## Crystals of three elements and their density, volume per atom and band gap

Listed here are 10 crystals of three elements with their density, volume per atom and band gap, each obtained from a WC calculation in SIESTA 5.4.2.

| crystal | density (g/cm³) | volume per atom (Å³) | band gap (eV) |
|---|---|---|---|
| MgCdTe2 (R3m) | 4.763 | 34.163 | 1.36 |
| NaMgAs (P4/nmm) | 2.925 | 23.126 | 0.98 |
| Si5Ge6Sn (Cm) | 4.212 | 22.829 | 0.35 |
| Ga3As2P (Pmm2) | 4.862 | 22.200 | 0.77 |
| Al2CdS4 (I-4) | 3.150 | 22.184 | 2.88 |
| ZrTiO4 (Pmc2_1) | 3.118 | 18.027 | 2.85 |
| LiIn2Pd (Heusler) | 8.045 | 17.699 | 0.00 |
| PdPb3O4 (I4/mmm) | 10.293 | 15.972 | 0.00 |
| ZrNi2Sn (P6_3/mmc) | 8.721 | 15.581 | 0.00 |
| ScInN2 (C2/m) | 6.453 | 12.081 | 1.43 |

In general, the band gap is smaller where the density is higher, with some exceptions. For ScInN2 and Si5Ge6Sn, things go the other way: ScInN2 leads in density with 6.453 g/cm³ against 4.212 g/cm³, but its band gap is larger, at 1.43 eV compared with 0.35 eV. Al2CdS4 and NaMgAs also go against the tendency. Although the density of Al2CdS4 is higher (3.150 g/cm³ against 2.925 g/cm³), its band gap of 2.88 eV is larger than the 0.98 eV found for NaMgAs.